## Degree of spin polarisation near the Fermi level, density of states near the Fermi level and net spin moment per atom across crystals of four elements

For 10 crystals of four elements, the degree of spin polarisation near the Fermi level, density of states near the Fermi level and net spin moment per atom given below were calculated at the LDA level using SIESTA. The structures used here are those obtained from an earlier relaxation with rVV10. Mean atomic mass is included as a quantity fixed by the formula, independent of the calculations.

```
crystal     structure  degree of spin polarisation (%)  mean atomic mass (u)  DOS within 0.2 eV of the Fermi level (states/eV per atom)  net moment per atom (μB)
MgTiSnTe4         R3m                             51.4                   100                                                      0.537                     0.046
Cd2FeBr5Cl       P3m1                            100.0                    80                                                      0.519                     0.444
MnFePBr          Pmm2                             32.3                    55                                                      0.716                     0.992
ReSnSe2S2          Cm                              9.5                    88                                                      0.644                     0.128
TiCrCl2O2        Pmm2                             94.5                    34                                                      0.614                     0.664
TaCrTe2Se2      P-6m2                             34.7                   108                                                      0.807                     0.312
TiCrBr2O2        Pmm2                             95.6                    49                                                      0.678                     0.665
FeNi2Br5Cl       P3m1                             99.5                    68                                                      0.497                     0.889
Mg2FeBr5Cl       P3m1                            100.0                    60                                                      0.433                     0.444
TaMnTe2Se2      P-6m2                             12.6                   108                                                      0.743                     0.443
```

Of all entries, the net spin moment per atom is largest for MnFePBr, at 0.992 μB, and smallest for MgTiSnTe4, at 0.046 μB. In general, the net spin moment per atom is smaller where the mean atomic mass is higher, although the trend is not strict. The tendency does not hold for MnFePBr and TiCrCl2O2. Although MnFePBr has a higher mean atomic mass (55 u, against 34 u for TiCrCl2O2), its net spin moment per atom of 0.992 μB is larger than the 0.664 μB of TiCrCl2O2. The comparison of TaMnTe2Se2 with ReSnSe2S2 yields a further exception. Of the two, TaMnTe2Se2 has the higher mean atomic mass, 108 u as opposed to 88 u. Its net spin moment per atom, however, is larger: 0.443 μB for TaMnTe2Se2 against 0.128 μB for ReSnSe2S2. For the 5 crystals that contain bromine, the net spin moment per atom averages 0.687 μB. The remaining crystals average 0.319 μB.